This table holds calculated values of the linear thermal expansion coefficient at 300 K, entropy at 298 K and longitudinal speed of sound for 9 crystals of space group P-43m. The calculations were done in UPET at the PET-OMAD-S level.

```
crystal	linear thermal expansion at 300 K (×10⁻⁶/K)	entropy at 298 K (J/(K·mol of atoms))	longitudinal speed of sound (km/s)
Na5Li3Te4	28	39	3.289
NaLi7Se4	25	27	4.599
Al3InAs4	4	31	4.980
Zn4S3O	6	28	5.441
AlGa3P4	4	26	6.121
SiSn3C4	4	18	6.505
B4SbP3	3	13	8.293
AlB3P4	4	14	9.466
Al3BN4	3	9	11.449
```

The longitudinal speed of sound ranges from 3.289 km/s for Na5Li3Te4 up to 11.449 km/s for Al3BN4. Crystals with a higher entropy at 298 K mostly have a lower longitudinal speed of sound, although this is a tendency rather than a strict rule. Not every pair follows this. Although Al3InAs4 has a higher entropy at 298 K than NaLi7Se4 (31 J/(K·mol of atoms) against 27 J/(K·mol of atoms)), its longitudinal speed of sound is higher (4.980 km/s against 4.599 km/s). For the 3 crystals that contain boron, the mean longitudinal speed of sound comes to 9.736 km/s. The remaining crystals average 5.156 km/s.